This exercise uses 7 crystals of 5 elements. Their minimum direct gap and effective hole mass come from calculations with r2SCAN in the unnamed code.

| crystal | minimum direct gap (eV) | hole mass (mₑ) |
|---|---|---|
| ScInSiGeO7 (P1) | 4.0 | 2.1 |
| Sr3TaIn3Si2O14 (P321) | 3.7 | 4.0 |
| Sc2Al2Ga2InN7 (Imm2) | 1.9 | 0.5 |
| Lu2Sc2Ga2InN7 (Imm2) | 1.5 | 0.5 |
| Sr2Ca2BiSbO (I4mm) | 1.3 | 0.3 |
| Y2Sc3Al2InN8 (Pmm2) | 1.1 | 0.4 |
| YSc8Ga2InN12 (C2/m) | 0.9 | 0.4 |

Of all the crystals, ScInSiGeO7 has the largest minimum direct gap. It is 4.0 eV. At the other end stands YSc8Ga2InN12, with 0.9 eV. There is a trend. A larger effective hole mass tends to go with a larger minimum direct gap.

YSc8Ga2InN12 has a larger effective hole mass than Sr2Ca2BiSbO (0.4 mₑ against 0.3 mₑ). Yet its minimum direct gap is smaller: 0.9 eV against 1.3 eV. The mean minimum direct gap is 3.0 eV for the 3 crystals that contain oxygen. For the others it is 1.4 eV.